**Results for crystals of space group R3m that contain tin: mean nearest-neighbour distance and formation energy**

Below are 10 crystals of space group R3m that contain tin with their mean nearest-neighbour distance and formation energy. The values come from calculations with r2SCAN, run in GPAW.

```
crystal  mean nearest-neighbour distance (Å)  formation energy (eV/atom)
SiSn3                                   2.66                      0.1149
MgSnBi2                                 2.87                     -0.0329
MgSnSb2                                 2.79                     -0.1653
SnPbSeS                                 2.91                     -0.5345
SiGeSn2                                 2.59                      0.1931
CdSnTeS                                 2.87                     -0.4044
Cu2AgSn                                 2.63                      0.1217
Si3Sn                                   2.42                      0.1365
SiSn2Pb                                 2.68                      0.1916
ZnSnN2                                  2.04                      0.0249
```

- Of these crystals, SnPbSeS has the largest mean nearest-neighbour distance, at 2.91 Å. ZnSnN2 has the smallest mean nearest-neighbour distance, at 2.04 Å.
- In general, the larger the mean nearest-neighbour distance, the lower the formation energy.
- One exception is SiSn2Pb against ZnSnN2. SiSn2Pb has the larger mean nearest-neighbour distance (2.68 Å against 2.04 Å), but its formation energy is higher: 0.1916 eV/atom against 0.0249 eV/atom.